The density, mean nearest-neighbour distance and density of states near the Fermi level given here for 8 elemental crystals came from PBEsol calculations run in VASP.

```
crystal     density (g/cm³)  mean nearest-neighbour distance (Å)  DOS within 0.2 eV of the Fermi level (states/eV per atom)
Mn (hcp)              8.845                               2.4352                                                      1.367
Dy (R-3m)             9.011                               3.4773                                                      7.341
Ga (I-43d)            6.552                               2.7891                                                      0.401
Ce (hcp)              9.940                               3.0791                                                      2.696
Na (hcp)              1.063                               3.6686                                                      0.460
Ir (Fd-3m)           21.050                               2.6694                                                      1.737
V (fcc)               6.315                               2.6658                                                      1.699
Nb (hcp)              8.579                               2.8325                                                      1.355
```

Of all entries, Ir had the highest density, at 21.050 g/cm³, and Na the lowest, at 1.063 g/cm³. In most pairs of crystals, the one with the higher density of states near the Fermi level also had the higher density. An example that did not follow was Dy against Ir. The density of states near the Fermi level was 7.341 states/eV per atom for Dy and 1.737 states/eV per atom for Ir, yet the density of Dy (9.011 g/cm³) was lower than that of Ir (21.050 g/cm³). Another exception was found for V, which had a higher density of states near the Fermi level than Nb (1.699 states/eV per atom and 1.355 states/eV per atom) but a density that was lower (6.315 g/cm³ and 8.579 g/cm³).